The table lists volume per atom, formation energy and minimum optical phonon frequency for 8 crystals with the antifluorite structure. All values were calculated with LDA in CP2K.

```
crystal  volume per atom (Å³)  formation energy (eV/atom)  min. optical phonon at Γ (cm⁻¹)
Al2Co                  14.197                       −0.30                              288
Al2Cu                  15.233                       −0.23                              270
Al2Mo                  17.599                        0.48                              258
Cu2C                    9.706                        0.94                              225
Ca2C                   19.369                        0.41                              216
Zn2Ge                  16.855                        0.13                              126
Hg2Sn                  26.357                        0.10                               57
Sn2C                   19.921                        1.63                             −157
```

Where the minimum optical phonon frequency is higher, the volume per atom is usually smaller. Compare Al2Cu with Cu2C. The minimum optical phonon frequency of Al2Cu is higher: 270 cm⁻¹ against 225 cm⁻¹. The volume per atom of Al2Cu is larger: 15.233 Å³ against 9.706 Å³. The volume per atom is largest for Hg2Sn (26.357 Å³). It is smallest for Cu2C (9.706 Å³). Some phonon frequencies in the table may be negative. Each negative value represents an imaginary frequency. An imaginary frequency marks the structure as unstable in this form.